Calculated mean nearest-neighbour distance and density for crystals of space group P4/mmm that contain nitrogen

What follows is a table of mean nearest-neighbour distance and density for 12 crystals of space group P4/mmm that contain nitrogen, computed with PET-OMAD-S in UPET 0.3.1. Mean atomic masses are taken from the formulas rather than calculated.

```
crystal   mean nearest-neighbour distance (Å)  density (g/cm³)  mean atomic mass (u)
Sc5GaN6                                  2.18            4.806                    32
YTiN2                                    2.26            5.803                    41
Cu4BN2Cl                                 1.86            5.808                    41
La2PN                                    2.83            5.838                    81
ZrTi3N4                                  2.09            6.024                    36
Ag4BN2Cl                                 1.99            6.814                    63
Zr2AsN                                   2.52            7.001                    68
NbInN2                                   2.23            8.413                    59
MgTaN2                                   2.13            9.593                    58
TiWN2                                    2.12           11.213                    65
TaVN2                                    2.12           11.294                    65
Au4BN2Cl                                 1.99           11.649                   108
```

- In general, a higher mean atomic mass comes with a higher density in this table.
- Against the tendency, La2PN and MgTaN2 stand the other way round in density: La2PN has the higher mean atomic mass (81 u vs. 58 u), but a density of 5.838 g/cm³, which is lower than 9.593 g/cm³.
- It may look odd that La2PN is less dense than MgTaN2 when its atoms are heavier. The explanation is the room they take up, 22.95 Å³ per atom against 10.10 Å³, and density is the mass divided by exactly that volume.
- Each heavier member of the group gives a larger value of density: Cu4BN2Cl 5.808 g/cm³, Ag4BN2Cl 6.814 g/cm³, Au4BN2Cl 11.649 g/cm³.